## Densities of states near the Fermi level of crystals that contain gallium: calculated values

The table lists the densities of states near the Fermi level of 20 crystals that contain gallium, which I calculated with LDA (VWN) in FLEUR. The calculations start from structures previously relaxed with PBEsol. Unlike the other columns, the mean atomic mass follows directly from the formula.

| crystal | structure | mean atomic mass (u) | DOS within 0.2 eV of the Fermi level (states/eV per atom) |
|---|---|---|---|
| Mn6GaSnC2 | P4/mmm | 54 | 0.80 |
| LuGaIn2 | P4/mmm | 119 | 0.40 |
| GaIn | CsCl type | 92 | 0.41 |
| GaRu3 | P6_3/mmc | 93 | 1.42 |
| LaGa2Ni | Cmmm | 84 | 0.73 |
| ZrGa5Co | P4/mmm | 71 | 0.38 |
| GaBSbN | P3m1 | 54 | 0.14 |
| Ga3In5 | Pmmm | 98 | 0.43 |
| LuGa5Co | P4/mmm | 83 | 0.28 |
| Mn2GaB | Pmn2_1 | 48 | 0.76 |
| CrGa4 | Immm | 66 | 0.35 |
| Ga2Fe6C | P4/mmm | 54 | 0.87 |
| ScHfGaAu | F-43m | 123 | 1.27 |
| LiGa2Rh | Heusler | 62 | 0.39 |
| YGa5Co | P4/mmm | 71 | 0.28 |
| ScGa3 | Cu3Au type | 64 | 0.43 |
| GaIr3Ge2 | P6/mmm | 132 | 0.46 |
| Mg4GaSb | R-3m | 48 | 0.19 |
| Ti2Ga | P6_3/mmc | 55 | 1.20 |
| Zn3Ga2Ag3 | P-6m2 | 82 | 0.24 |

I find no clear link between the mean atomic mass and the density of states near the Fermi level in this set. Of all entries, GaRu3 shows the highest density of states near the Fermi level, at 1.42 states/eV per atom, while the lowest density of states near the Fermi level belongs to GaBSbN, at 0.14 states/eV per atom. These calculations do not show whether all of these crystals can be made, and some of them exist only on paper.